## On the bulk modulus, Young's modulus and volume per atom of crystals of two elements

Using VASP with LAK, we computed bulk modulus, Young's modulus and volume per atom for 8 crystals of two elements. The values follow.

```
crystal	bulk modulus (GPa)	Young's modulus (GPa)	volume per atom (Å³)
ZrO2 (fluorite)	245.9	286.12	11.29
YN (rock salt)	166.7	298.26	15.05
BP (zinc blende)	167.9	400.87	11.81
GaP (zinc blende)	79.9	136.10	21.00
Mg3As2 (P-3m1)	58.0	61.28	21.39
GaN (zinc blende)	171.2	227.62	11.86
HgS (zinc blende)	52.8	41.24	27.64
WO3 (P4/nmm)	155.8	228.92	14.23
```

The volume per atom spans from 11.29 Å³ for ZrO2 to 27.64 Å³ for HgS. Broadly, a crystal with a larger volume per atom has a lower bulk modulus. This does not hold for YN and WO3. Although YN has the larger volume per atom (15.05 Å³ against 14.23 Å³), its bulk modulus of 166.7 GPa is higher than the 155.8 GPa of WO3.